Work function and density of states near the Fermi level of films that contain silicon: calculated values

Listed below are 16 films that contain silicon together with their work function and density of states near the Fermi level. These quantities were computed with PBEsol, and the calculations were run in CP2K. Prior to these calculations, the structures were relaxed with PBE.

```
crystal         crystal structure    film  work function (eV)  DOS within 0.2 eV of the Fermi level (states/eV per atom)
PdSi(010)                    Pnma   5.2 Å               4.637                                                      0.379
NiPdRuSi6(100)               I4mm   5.9 Å               4.854                                                      0.401
NiSi(001)                    Pnma  11.2 Å               4.528                                                      0.402
WSiC2(11-20)                  R3m   4.7 Å               4.767                                                      0.448
ZrTiSi4(110)                 F222   4.3 Å               3.732                                                      0.449
CoNiSi2(110)               Pmc2_1  11.0 Å               4.644                                                      0.487
HfTiSi4(110)                 F222   4.3 Å               3.760                                                      0.497
NiPtSi2(100)               Pmn2_1   3.5 Å               4.582                                                      0.532
Co2NiSi6(100)              I4/mmm   7.6 Å               5.077                                                      0.543
NiPtSiGe(010)              P2_1/m   7.2 Å               4.673                                                      0.548
CoNiSiGe(100)                P2_1   4.6 Å               4.861                                                      0.645
Mo2SiGe(100)                 P2_1   4.9 Å               4.311                                                      0.680
NbWSi2Ge2(010)               Amm2   7.0 Å               4.383                                                      0.699
TiNiSi2(100)               Pmn2_1   5.7 Å               4.597                                                      0.749
TaMnSi4(100)                 C2/m   3.9 Å               4.615                                                      0.757
WMoSi4(100)                  C2/m   3.9 Å               4.586                                                      1.127
```

Among the crystals in the table, Co2NiSi6(100) has the largest work function, at 5.077 eV, and ZrTiSi4(110) has the smallest work function, at 3.732 eV. The values given here reveal no systematic dependence of the work function on the density of states near the Fermi level. Among the crystals in the table, 3 contain titanium. Their mean work function is 4.030 eV, compared with 4.655 eV for the remainder.